## Calculated maximum atomic spin moment, degree of spin polarisation near the Fermi level and formation energy for crystals of three elements

The table lists 7 crystals of three elements together with their maximum atomic spin moment, degree of spin polarisation near the Fermi level and formation energy. All values were calculated with vdW-DF-cx in SIESTA.

| crystal | max. spin moment of an atom (μB) | degree of spin polarisation (%) | formation energy (eV/atom) |
|---|---|---|---|
| ScVF6 (P-31m) | 1.78 | 100.0 | -3.3351 |
| ScVCl6 (P-31m) | 1.77 | 100.0 | -1.9341 |
| TlCuF4 (R-3m) | 0.37 | 80.2 | -1.6142 |
| Mg2Co3O5 (I-4m2) | 2.31 | 36.3 | -1.5672 |
| ScVI6 (P-31m) | 1.98 | 99.6 | -1.3469 |
| Mn4Te3Se (P4mm) | 1.69 | 58.3 | 0.0315 |
| ReWTe4 (P-6m2) | 0.44 | 21.9 | 0.1570 |

For most crystals here, the degree of spin polarisation near the Fermi level and the formation energy change in opposite directions. A higher degree of spin polarisation near the Fermi level usually comes with a lower formation energy. ScVI6 and TlCuF4 go against this tendency. ScVI6 has the higher degree of spin polarisation near the Fermi level of the two (99.6 % and 80.2 %), but its formation energy of -1.3469 eV/atom is higher than that of TlCuF4, which is -1.6142 eV/atom.